The Young's modulus, maximum zone-centre phonon frequency without LO shift and elastic constant C44 shown here for 6 crystals that contain oxygen were not measured but calculated, with PBEsol as implemented in the unnamed plane-wave code.

| crystal | structure | Young's modulus (GPa) | max. phonon at Γ, no LO shift (cm⁻¹) | C44 (GPa) |
|---|---|---|---|---|
| LiAgB2O4 | I-4 | 199 | 935 | 71.19 |
| Li2WGeO6 | P4/m | 278 | 888 | 93.70 |
| RuWO4 | P-42_1m | 292 | 839 | 106.02 |
| CaZrAl2O6 | P4/mmm | 344 | 826 | 138.79 |
| ZnGa2O4 | spinel | 215 | 682 | 110.62 |
| La3GaO | Pm-3m | 97 | 384 | 30.25 |

Among these crystals, La3GaO had the lowest Young's modulus (97 GPa) and CaZrAl2O6 the highest (344 GPa). A tendency was apparent for the Young's modulus to be higher in crystals whose elastic constant C44 was higher. A comparison of ZnGa2O4 and Li2WGeO6 gave a contrary result: ZnGa2O4 had a higher elastic constant C44 (110.62 GPa, against 93.70 GPa for Li2WGeO6), but its Young's modulus was lower (215 GPa, against 278 GPa).